Overview of defect formation energy and outward shift of the neighbours in point defects in crystals that contain ruthenium

Here you will find 13 point defects in crystals that contain ruthenium together with their defect formation energy and outward shift of the neighbours. Every value comes from a PET-OMAD-S calculation run in UPET.

\begin{tabular}{lrrrr}
\hline
crystal & crystal structure & defect & defect formation energy (eV) & mean outward shift of neighbours (Å) \\
\hline
SrHfRu2Si2 & P4mm & Ru-on-Hf antisite, cell of 24 atoms & 2.491 & -0.040 \\
NiRu & R-3m & Ni-on-Ru antisite, cell of 32 atoms & -0.655 & -0.018 \\
LaRu4P12 & Im-3 & Ru-on-P antisite, cell of 34 atoms & 2.831 & 0.023 \\
NbAlRu2 & Heusler & Nb vacancy, cell of 31 atoms & 3.930 & 0.007 \\
NbAl2Ru3 & Cmmm & Ru-on-Nb antisite, cell of 24 atoms & 2.301 & -0.010 \\
Al2CuRu & Cmmm & Al-on-Ru antisite (next to 8 Al, 3 Cu and 3 Ru), cell of 32 atoms & 2.005 & 0.053 \\
RuBiO3 & R3c & Ru-on-Bi antisite, cell of 30 atoms & 2.175 & -0.193 \\
Ru4Si3Ge & R3 & Ge-on-Si antisite, cell of 32 atoms & 0.795 & 0.021 \\
RuO2 & P4\_2/mnm & O vacancy, cell of 23 atoms & 2.058 & -0.066 \\
AlRu & CsCl type & Al-on-Ru antisite, cell of 32 atoms & -1.209 & 0.112 \\
TiRu & CsCl type & Ti-on-Ru antisite, cell of 32 atoms & 0.431 & 0.029 \\
Al4Co2CuRu & I4/mmm & Ru vacancy, cell of 31 atoms & 1.523 & -0.004 \\
HfTiRuN3 & P3m1 & Ti vacancy, cell of 23 atoms & 2.552 & 0.069 \\
\hline
\end{tabular}

If you compare defect formation energy with outward shift of the neighbours row by row, no consistent trend shows up. At the upper end of the outward shift of the neighbours range is the Al-on-Ru antisite in AlRu, with 0.112 Å. At the lower end is the Ru-on-Bi antisite in RuBiO3, with -0.193 Å.